**Computed elastic constant C11, Young's modulus and bulk modulus across crystals that contain carbon**

Using UPET 0.3.1 with PET-OMAD-S, we calculated the elastic constant C11, Young's modulus and bulk modulus of 10 crystals that contain carbon. The results are tabulated here. No calculation enters the mean atomic mass, which is fixed by the formula.

```
crystal    structure  mean atomic mass (u)  C11 (GPa)  Young's modulus (GPa)  bulk modulus (GPa)
Al2CS            R3m                 24.51        219                 152.52                98.8
Ta2NbV3C6        P-6                 56.64        383                 292.26               258.4
Ge2SnC         P-6m2                 69.00        159                 133.44                87.8
NbMo2CN2       P-6m2                 54.14        542                 481.24               327.5
NbVC2            P-6                 41.97        371                 276.04               252.5
Nb2AsC      P6_3/mmc                 68.19        319                 295.54               205.4
Ru4Si3C           R3                 62.57        356                 237.86               219.0
Hf5CN4          I4/m                 96.05        528                 410.38               262.2
Nb5Al2C3        R-3m                 55.45        299                 273.62               172.3
Ge4PbC3         P3m1                 66.72        162                 141.89                96.2
```

With 327.5 GPa, the bulk modulus of NbMo2CN2 is the highest in the set. At the other end, Ge2SnC has 87.8 GPa. The ranking by bulk modulus matches the ranking by elastic constant C11 for every entry.